The values in the table come from PET-OMAD-S calculations in UPET 0.3.1 and give the distance to the site's neighbours, substitution energy and change in volume per atom of 16 point defects in crystals that contain platinum.

```
crystal      crystal structure                                                             defect  mean distance to neighbours (Å)  substitution energy (eV)  change in volume (%)
AlPt                     P2_13                                         Pb-doped, cell of 32 atoms                             2.75                      3.11                  2.61
PdPtSi2                 P2_1/m  In-doped, −3% biaxial strain in the (010) plane, cell of 32 atoms                             2.71                      0.66                  1.37
V3Pt                     Pm-3n                                         Ta-doped, cell of 32 atoms                             2.80                      0.21                  1.18
Ti7PtSi8                    Pm                                         As-doped, cell of 32 atoms                             2.63                      0.49                  1.03
PtSi                      Pnma                                         As-doped, cell of 32 atoms                             2.68                      1.18                  1.02
PtSn2                 fluorite                                         Pb-doped, cell of 24 atoms                             2.88                      0.51                  0.84
In2Pt             antifluorite                                         Au-doped, cell of 24 atoms                             2.82                      0.61                  0.77
LiPdPt6                 P4/mmm                                         Ga-doped, cell of 32 atoms                             2.73                     -0.24                  0.65
Pt4SiGe                   C2/m                                         Ga-doped, cell of 24 atoms                             2.53                      0.69                  0.60
Pt                         fcc                                         Mg-doped, cell of 27 atoms                             2.74                     -2.49                 -0.15
AlCuPt2                 P4/mmm                                         Si-doped, cell of 32 atoms                             2.67                      0.99                 -0.23
Ni6Pt2Si3Ge                 Pm                                         Ga-doped, cell of 24 atoms                             2.57                      0.25                 -0.31
ZrPtSi2                 Pmn2_1                                         Cu-doped, cell of 32 atoms                             2.56                      1.42                 -0.60
CaPt2              cubic Laves                                         Cu-doped, cell of 24 atoms                             2.62                      0.73                 -0.71
Mg2Pt             antifluorite                                         Zn-doped, cell of 24 atoms                             2.62                      0.36                 -1.11
PtBiSb                      R3                                         Si-doped, cell of 24 atoms                             2.54                      0.28                 -1.70
```

In most cases, a crystal with a larger change in volume per atom also has a larger distance to the site's neighbours. Compared with Au-doped In2Pt, In-doped PdPtSi2 has a larger change in volume per atom, 1.37 % against 0.77 %, but a distance to the site's neighbours that is smaller, 2.71 Å against 2.82 Å. The distance to the site's neighbours ranges from 2.53 Å for Ga-doped Pt4SiGe to 2.88 Å for Pb-doped PtSn2. For the crystals that contain silicon, 6 in number, the mean distance to the site's neighbours is 2.61 Å, while the remaining crystals average 2.72 Å.

The energies given are for neutral defects whose atoms are exchanged with the pure elements.